## Elastic constant C12 and mean nearest-neighbour distance of crystals that contain gallium

The table that follows gathers 16 crystals that contain gallium together with their elastic constant C12 and mean nearest-neighbour distance. The values are not measured but calculated, with MACE-MPA-0+D3(BJ) as implemented in MACE. Unlike the other columns, the mean atomic mass requires no calculation of the kind described here, since it is fixed by the formula.

```
crystal,structure,C12 (GPa),mean nearest-neighbour distance (Å),mean atomic mass (u)
LuGa3O6,R3,164.6,1.9643,48.0
LuGaO3,R3c,160.1,1.9940,58.5
Al3GaO6,R-3,138.0,1.8698,24.7
BaLaGaO4,I4mm,88.3,2.1645,58.6
Ga4InAs2P3,R3m,51.4,2.4133,63.6
Ga3AsP2,I-4m2,38.5,2.3817,57.7
Ga4In3Sb4As3,R3m,36.2,2.5983,95.4
ScGaIn2Sb4,P3m1,34.4,2.7596,103.9
GaIn3As2P2,P-4m2,31.9,2.5345,78.2
Al3Ga5Se8,P3m1,28.5,2.4487,66.3
GaInSeS,P6_3mc,28.3,2.5194,73.9
GaInS2,P3m1,26.8,2.4478,62.2
GaInAs2,P-4m2,25.1,2.5278,83.6
Ga2Tl2TeSe3,P3m1,22.9,2.6317,114.1
Ga8Te2Se3S3,P3m1,21.7,2.4454,71.6
GaTlS2,P3m1,21.6,2.4849,84.6
```

A higher elastic constant C12 goes, in most cases, with a lower mean atomic mass. Consider ScGaIn2Sb4 and Ga8Te2Se3S3. The elastic constant C12 is 34.4 GPa for ScGaIn2Sb4 and 21.7 GPa for Ga8Te2Se3S3, so ScGaIn2Sb4 has the higher elastic constant C12. Its mean atomic mass, however, is higher: 103.9 u, as against 71.6 u. Ga4In3Sb4As3 and GaInS2 also run against the tendency: the elastic constant C12 is 36.2 GPa for Ga4In3Sb4As3 and 26.8 GPa for GaInS2, yet the mean atomic mass is 95.4 u for Ga4In3Sb4As3 and 62.2 u for GaInS2, so the mean atomic mass of Ga4In3Sb4As3 is higher.